For 11 crystals of space group Pmm2 that contain sulfur, the effective electron mass and lattice parameter a were computed with PBEsol in VASP. The table shows them.

| crystal | electron mass (mₑ) | a (Å) |
|---|---|---|
| Mg2Hg2Te3S | 0.1 | 4.49 |
| Mg2Cd2Te3S | 0.1 | 4.46 |
| Cd3TeSeS | 0.1 | 4.34 |
| Cd4TeSeS2 | 0.1 | 4.29 |
| Mg2Zn2Te3S | 0.1 | 4.26 |
| LiZr2BiS6 | 0.6 | 4.15 |
| YAgSO | 0.6 | 4.05 |
| ZnCdSeS | 0.1 | 4.00 |
| ScCuSeS | 1.0 | 3.99 |
| Ca2Zn2S3O | 0.3 | 3.56 |
| ZrHfSO3 | 0.6 | 3.43 |

The lattice parameter a is largest for Mg2Hg2Te3S (4.49 Å) and smallest for ZrHfSO3 (3.43 Å). Crystals with a larger lattice parameter a mostly have a smaller effective electron mass, though not without exceptions. An exception is LiZr2BiS6: its lattice parameter a is larger than that of ZnCdSeS (4.15 Å against 4.00 Å), yet its effective electron mass is larger (0.6 mₑ against 0.1 mₑ). Some of these crystals exist only on paper, and calculations like these do not tell whether all of them can be made.